Below are work function and density of states near the Fermi level of 11 films that contain carbon. All values were calculated with LDA in CP2K 2026.2. Atomic positions and cells were first relaxed with PBEsol.

```json
[
  {"crystal": "Si2C(11-20)", "crystal structure": "P3m1", "film": "4.8 Å", "work function (eV)": 5.214, "DOS within 0.2 eV of the Fermi level (states/eV per atom)": 0.38},
  {"crystal": "Si2GeC(11-20)", "crystal structure": "P3m1", "film": "5.2 Å", "work function (eV)": 4.777, "DOS within 0.2 eV of the Fermi level (states/eV per atom)": 0.25},
  {"crystal": "VMoC(100)", "crystal structure": "I-4m2", "film": "8.3 Å", "work function (eV)": 4.708, "DOS within 0.2 eV of the Fermi level (states/eV per atom)": 0.92},
  {"crystal": "GeSn3C2(11-20)", "crystal structure": "P3m1", "film": "5.6 Å", "work function (eV)": 4.685, "DOS within 0.2 eV of the Fermi level (states/eV per atom)": 0.45},
  {"crystal": "AlB3P4C8(110)", "crystal structure": "–", "film": "11 Å, Al at the surface", "work function (eV)": 4.645, "DOS within 0.2 eV of the Fermi level (states/eV per atom)": 0.13},
  {"crystal": "VSiC2(11-20)", "crystal structure": "P3m1", "film": "6.2 Å", "work function (eV)": 4.635, "DOS within 0.2 eV of the Fermi level (states/eV per atom)": 0.47},
  {"crystal": "CsC8(10-10)", "crystal structure": "P6/mmm", "film": "4.3 Å", "work function (eV)": 4.269, "DOS within 0.2 eV of the Fermi level (states/eV per atom)": 0.20},
  {"crystal": "ZrTiC2(010)", "crystal structure": "Pmmn", "film": "9.6 Å", "work function (eV)": 4.129, "DOS within 0.2 eV of the Fermi level (states/eV per atom)": 0.21},
  {"crystal": "Ti2VCN2(11-20)", "crystal structure": "P3m1", "film": "5.9 Å", "work function (eV)": 4.049, "DOS within 0.2 eV of the Fermi level (states/eV per atom)": 0.56},
  {"crystal": "Ti8V4C3O3(110)", "crystal structure": "–", "film": "7 Å, V at the surface", "work function (eV)": 3.654, "DOS within 0.2 eV of the Fermi level (states/eV per atom)": 0.78},
  {"crystal": "Zr2CN(110)", "crystal structure": "P4/mmm", "film": "9.2 Å", "work function (eV)": 3.526, "DOS within 0.2 eV of the Fermi level (states/eV per atom)": 0.19}
]
```

Density of states near the Fermi level ranges from 0.13 states/eV per atom for AlB3P4C8(110) to 0.92 states/eV per atom for VMoC(100). The work function does not follow the density of states near the Fermi level in any clear way here. Split by whether they contain vanadium, the crystals give mean density of states near the Fermi level values of 0.68 states/eV per atom (4 crystals) and 0.26 states/eV per atom (the rest).